Calculated band gap, density and mean nearest-neighbour distance for crystals of space group R3

The table below lists the band gap, density and mean nearest-neighbour distance of 10 crystals of space group R3, all calculated with PBEsol in GPAW 26.7.0.

| crystal | band gap (eV) | density (g/cm³) | mean nearest-neighbour distance (Å) |
|---|---|---|---|
| MnCo3Sn3Pb | 0.000 | 10.3 | 2.5939 |
| Ru4GeSn3 | 0.000 | 10.7 | 2.5597 |
| MnCo3Ge3Pb | 0.000 | 10.0 | 2.3867 |
| La5LuO9 | 3.869 | 7.3 | 2.3357 |
| MnCo3Si3Pb | 0.000 | 8.6 | 2.3202 |
| Sc3BiO6 | 2.983 | 5.9 | 2.0905 |
| Pt3TeO6 | 0.000 | 10.4 | 2.0247 |
| NaLiTa2O6 | 3.278 | 7.1 | 1.9931 |
| KLiNb2O6 | 2.852 | 4.4 | 1.9719 |
| Ni3SeO6 | 0.000 | 6.1 | 1.9132 |

- The largest mean nearest-neighbour distance in the table belongs to MnCo3Sn3Pb (2.5939 Å). The smallest belongs to Ni3SeO6 (1.9132 Å).
- Density and mean nearest-neighbour distance broadly move in the same direction in this set: a higher density tends to come with a larger mean nearest-neighbour distance.
- Pt3TeO6 and La5LuO9 go against the trend. The density is higher for Pt3TeO6 (10.4 g/cm³ versus 7.3 g/cm³), but the mean nearest-neighbour distance of Pt3TeO6 (2.0247 Å) is smaller than that of La5LuO9 (2.3357 Å).
- We see the same kind of exception with NaLiTa2O6 and Sc3BiO6. Although the density of NaLiTa2O6 is higher (7.1 g/cm³ against 5.9 g/cm³), its mean nearest-neighbour distance is smaller: 1.9931 Å for NaLiTa2O6 versus 2.0905 Å for Sc3BiO6.
- MnCo3Sn3Pb and Pt3TeO6 have nearly the same density (10.3 g/cm³ and 10.4 g/cm³), but their mean nearest-neighbour distance differs clearly: 2.5939 Å against 2.0247 Å.
- The mean nearest-neighbour distance climbs step by step along MnCo3Si3Pb 2.3202 Å, MnCo3Ge3Pb 2.3867 Å, MnCo3Sn3Pb 2.5939 Å, where only one element changes down a single group.